### The lattice parameter a and density of crystals of space group P3m1 that contain nitrogen

Listed below are the lattice parameter a and density of 10 crystals of space group P3m1 that contain nitrogen, as calculated in MACE 0.3.16 with MACE-MPA-0. Calculations of this kind do not establish whether all of these crystals can be synthesised, and some of them exist only on paper.

| crystal | a (Å) | density (g/cm³) |
|---|---|---|
| AlIn2B5N8 | 2.8108 | 5.09 |
| CrRuWN3 | 2.8192 | 10.70 |
| Ti2TaWN4 | 2.8956 | 10.68 |
| AlInB2N4 | 2.9421 | 4.83 |
| HfWN | 3.1117 | 15.37 |
| AlBPN | 3.1914 | 2.93 |
| AlGa5N6 | 3.1914 | 5.52 |
| YScGaN3 | 3.2681 | 5.71 |
| Y3Sc2GaN6 | 3.3344 | 5.51 |
| GaIn2As2N | 3.9906 | 5.66 |

Within this table, the lattice parameter a and the density show no clear relation to each other. Although the lattice parameter a of Ti2TaWN4 (2.8956 Å) is close to that of AlInB2N4 (2.9421 Å), the two differ markedly in density, with 10.68 g/cm³ and 4.83 g/cm³.